## Surface energy, mean nearest-neighbour distance and work function of films that contain platinum

Below are the calculated surface energy, mean nearest-neighbour distance and work function of 14 films that contain platinum. The calculations used r2SCAN as implemented in the unnamed code.

```
crystal          crystal structure    film  surface energy (J/m²)  mean nearest-neighbour distance (Å)  work function (eV)
AgAu2Pt3(100)                   C2   7.0 Å                  1.231                                 2.76               5.540
Cu3Pt(111)              Cu3Au type   4.3 Å                  1.664                                 2.55               5.112
PtSbAs(001)                  P2_13   9.3 Å                  0.986                                 2.51               5.043
Pd2Pt(001)                  I4/mmm  11.9 Å                  1.744                                 2.75               5.031
Co2PtSi6(001)                 Immm  17.3 Å                  1.950                                 2.30               4.977
NiPtSiGe(010)               P2_1/m   5.4 Å                  1.541                                 2.30               4.787
AuPtSn2(11-20)               P-3m1   8.6 Å                  0.922                                 2.70               4.628
PtRu3(100)                    Imm2   4.1 Å                  2.829                                 2.47               4.604
ZrPtGe2(100)                Pmn2_1   4.1 Å                  1.183                                 2.62               4.588
Ti2NiPtSi2(100)             Pmn2_1   7.4 Å                  2.551                                 2.39               4.572
HfPtGe2(100)                Pmn2_1   7.6 Å                  1.484                                 2.59               4.424
Hf2InPt2Sb(110)              I-42d   6.7 Å                  1.848                                 2.70               4.345
YPt2Ge2(110)                P4/nmm   4.2 Å                  1.116                                 2.52               4.119
Y2ZnPt(110)                 P4/mmm  12.6 Å                  1.150                                 2.94               3.440
```

Within this set, there is no evident tendency linking mean nearest-neighbour distance with work function. The largest work function in the table belongs to AgAu2Pt3(100) (5.540 eV), the smallest to Y2ZnPt(110) (3.440 eV).